We consider 17 crystals of two elements. Their density and mean nearest-neighbour distance were calculated at the PET-OMAD-S level with UPET 0.3.1 and are listed in the table. Only the mean atomic mass is not a computed quantity here, as it is determined by the formula.

| crystal | structure | density (g/cm³) | mean nearest-neighbour distance (Å) | mean atomic mass (u) |
|---|---|---|---|---|
| LiGe | I4_1/a | 4.0 | 2.596 | 39.8 |
| GeS | R3m | 4.5 | 2.540 | 52.3 |
| SiC3 | Cm | 3.2 | 1.615 | 16.0 |
| Li3Au | Cu3Au type | 5.9 | 2.789 | 54.4 |
| AlIr | CsCl type | 13.6 | 2.589 | 109.6 |
| Nb3N5 | Cmcm | 5.7 | 1.984 | 43.6 |
| NbW | P3m1 | 13.4 | 2.711 | 138.4 |
| KBr | rock salt | 2.8 | 3.275 | 59.5 |
| Ru2N | I4_1/amd | 10.8 | 2.018 | 72.0 |
| GeC7 | P-43m | 4.6 | 1.643 | 19.6 |
| Al2Si | P-3m1 | 2.9 | 2.722 | 27.3 |
| Si2Ge | Imm2 | 3.4 | 2.365 | 42.9 |
| Mg2Si | antifluorite | 2.0 | 2.738 | 25.6 |
| TaP2 | C2/m | 8.6 | 2.446 | 81.0 |
| TiC | P6_3/mmc | 4.2 | 2.081 | 29.9 |
| NbW2 | cubic Laves | 14.9 | 2.779 | 153.5 |
| WN | WC type | 16.3 | 2.185 | 98.9 |

Of all entries, WN shows the highest density and Mg2Si the lowest, at 16.3 g/cm³ and 2.0 g/cm³ respectively. As a rule, though not without exceptions, the crystals with the higher densities also show the higher mean atomic masses. An example that departs from the trend is GeC7. Its density of 4.6 g/cm³ lies above the 2.8 g/cm³ of KBr, yet its mean atomic mass is lower: 19.6 u against 59.5 u. The density of KBr is below that of GeC7 even though the atoms of KBr are heavier on average. This is explained by the volume per atom of 35.11 Å³ for KBr, compared with 7.07 Å³ for GeC7, since the density is the mean atomic mass over the volume per atom. The 3 crystals that contain tungsten have a mean density of 14.9 g/cm³, the others one of 5.4 g/cm³.